The table lists the ionisation energy and electron affinity of 16 films with (11-20) faces. All values were calculated with LDA in SIESTA 5.4.2. Relaxation of the structures was done beforehand, with PBE.

```
crystal	crystal structure	film	ionisation energy (eV)	electron affinity (eV)
GaIn2SbAs2(11-20)	P3m1	4.4 Å	5.241	3.86
ZnSe(11-20)	–	8 Å, Se at the surface	6.208	4.03
Al4GaSb5(11-20)	R3m	8.8 Å	4.866	4.10
AlGaAsN(11-20)	R3m	5.3 Å	4.945	4.44
Al2InN3(11-20)	P3m1	6.5 Å	5.571	4.31
In4AsP2N(11-20)	R3m	10.2 Å	5.117	4.68
ZrCdSeC(11-20)	P3m1	4.0 Å	4.186	3.01
AlIn2AsP2(11-20)	P3m1	4.2 Å	5.594	3.67
GaInAs2(11-20)	R3m	8.4 Å	5.124	4.20
Zn2Hg3Te3Se2(11-20)	R3m	6.7 Å	5.405	4.17
AlGa2As3(11-20)	P3m1	10.2 Å	5.165	4.34
Zn3Se2S(11-20)	P3m1	6.0 Å	6.119	3.90
CaCN2(11-20)	R-3m	7.4 Å	4.770	1.51
Li2NbBiO6(11-20)	R-3	5.3 Å	6.912	5.98
Ga5As4P(11-20)	R3m	8.1 Å	5.194	4.09
Al3GaSb3As(11-20)	R3m	10.8 Å	4.910	4.33
```

A clear link between electron affinity and ionisation energy is not seen here. Of all entries, the electron affinity of Li2NbBiO6(11-20) is largest (5.98 eV). That of CaCN2(11-20) is smallest (1.51 eV).